Density of states near the Fermi level and change in volume per atom were calculated for 8 point defects in crystals that contain silicon with PBEsol in GPAW 26.7.0 and are collected below.

| crystal | crystal structure | defect | DOS within 0.4 eV of the Fermi level (states/eV per atom) | change in volume (%) |
|---|---|---|---|---|
| WSiC2 | P3m1 | 11.1% B | 0.33 | -1.956 |
| NiSi2 | fluorite | 25% Bi | 0.43 | 22.158 |
| SiGe5C2 | R3m | Al-doped, cell of 32 atoms | 0.16 | 0.015 |
| Si2Ge3Sn | P3m1 | B-doped, cell of 24 atoms | 0.10 | -3.791 |
| CaSi | Cmcm | 25% Ga | 0.38 | 3.083 |
| W2Si3Ge | Cm | 16.7% Ga | 0.19 | 0.031 |
| ZrTiSi2 | Pmn2_1 | 12.5% Ge | 0.37 | 0.826 |
| Si3GeC2 | Pmm2 | B-doped, cell of 24 atoms | 0.11 | -2.747 |

In most rows a higher density of states near the Fermi level goes with a larger change in volume per atom. WSiC2 with 11.1% B vs Al-doped SiGe5C2: the density of states near the Fermi level of WSiC2 with 11.1% B is higher (0.33 states/eV per atom vs 0.16 states/eV per atom), its change in volume per atom smaller (-1.956 % vs 0.015 %). Contrary to the trend. Range of change in volume per atom: from -3.791 % for B-doped Si2Ge3Sn to 22.158 % for NiSi2 with 25% Bi.